### Calculated ionisation energy and minimum direct gap of films that contain arsenic

Using GPAW 26.7.0 with LDA, I obtained the ionisation energy and minimum direct gap of 18 films that contain arsenic, listed in the table below. The structures used here are those obtained from an earlier relaxation with PBE.

| crystal | crystal structure | film | ionisation energy (eV) | minimum direct gap (eV) |
|---|---|---|---|---|
| Ga3BiAs2(100) | I-4m2 | 8.5 Å | 4.5 | 0.2 |
| Al3As2N(100) | I-4m2 | 9.4 Å | 4.9 | 0.4 |
| In6BiSb3As2(11-20) | – | 7 Å, As at the surface | 5.0 | 0.4 |
| GaInAsN(11-20) | R3m | 7.4 Å | 4.9 | 0.5 |
| Ga2In2AsPN2(11-20) | – | 7 Å, P at the surface | 4.9 | 0.5 |
| AlGa3AsP3(010) | Cm | 5.9 Å | 5.6 | 0.5 |
| Al4GaAsP4(010) | Cm | 5.9 Å | 5.7 | 0.6 |
| InAs(110) | zinc blende | 8.7 Å | 5.1 | 0.7 |
| BeGeAsP(11-20) | R3m | 7.6 Å | 5.3 | 0.7 |
| AlGaSbAs(11-20) | P3m1 | 8.5 Å | 5.3 | 1.0 |
| Ga4As3P(010) | Cm | 8.0 Å | 5.2 | 1.3 |
| Ga2InAsP2(100) | – | 8 Å, As at the surface | 5.3 | 1.3 |
| AlGa2As2P(010) | Imm2 | 12.0 Å | 5.3 | 1.4 |
| AlAs(110) | – | 12 Å, As at the surface | 5.5 | 1.5 |
| Al3Ga2As5(100) | Imm2 | 4.1 Å | 5.7 | 1.8 |
| GaInAsP(11-20) | P3m1 | 4.1 Å | 5.8 | 1.8 |
| GaIn2AsP2(100) | Imm2 | 4.2 Å | 5.5 | 1.9 |
| AlIn2AsP2(11-20) | P3m1 | 4.2 Å | 5.7 | 1.9 |

Separating the 3 crystals that contain nitrogen from the rest gives mean minimum direct gaps of 0.5 eV and 1.1 eV, respectively. There is a general tendency for the ionisation energy to be higher when the minimum direct gap is larger. The tendency does not hold for Ga4As3P(010) and AlGa3AsP3(010). The minimum direct gap of Ga4As3P(010) is larger (1.3 eV, against 0.5 eV for AlGa3AsP3(010)). Its ionisation energy is lower (5.2 eV, against 5.6 eV). Likewise, AlGa2As2P(010) does not follow the trend when compared with Al4GaAsP4(010). With a minimum direct gap of 1.4 eV, AlGa2As2P(010) exceeds the 0.6 eV of Al4GaAsP4(010), while its ionisation energy (5.3 eV) is lower than the 5.7 eV found for Al4GaAsP4(010).